Effective electron mass, effective hole mass and band gap across crystals of three elements

The rows hold 11 crystals of three elements. Their effective electron mass, effective hole mass and band gap are calculated values, obtained with BLYP in VASP 6.6.1. The structures were relaxed beforehand with r2SCAN. Mean atomic masses follow from the formulas. They are not results of the calculations.

| crystal | electron mass (mₑ) | mean atomic mass (u) | hole mass (mₑ) | band gap (eV) |
|---|---|---|---|---|
| Si3GeO8 (C2) | 0.6 | 24 | 2.4 | 4.939 |
| SnSiO4 (P2) | 0.5 | 35 | 5.1 | 2.316 |
| LiNbS3 (R3c) | 0.8 | 39 | 0.8 | 0.895 |
| YNbO4 (P2/c) | 2.0 | 41 | 1.8 | 3.451 |
| Sc3In2N5 (Immm) | 0.3 | 43 | 0.6 | 1.066 |
| Mg6Se5S (R3) | 0.2 | 48 | 0.7 | 2.853 |
| HfGe2N4 (spinel) | 0.7 | 54 | 0.9 | 2.471 |
| KSbS2 (C2/c) | 0.5 | 56 | 1.0 | 1.604 |
| Zn6Se5S (R3) | 0.1 | 68 | 0.3 | 1.425 |
| Hf2GeN4 (Imma) | 0.5 | 69 | 0.6 | 1.023 |
| Hf5GeN8 (R-3m) | 0.3 | 77 | 0.6 | 0.710 |

At the top for effective hole mass stands SnSiO4, with 5.1 mₑ. At the bottom stands Zn6Se5S, with 0.3 mₑ. Effective hole mass and mean atomic mass run in opposite directions, as a rule. A larger effective hole mass mostly comes with a lower mean atomic mass. Exceptions exist. Take KSbS2: its effective hole mass, 1.0 mₑ, is larger than that of Sc3In2N5, 0.6 mₑ. Yet its mean atomic mass, 56 u, is higher than that of Sc3In2N5, 43 u.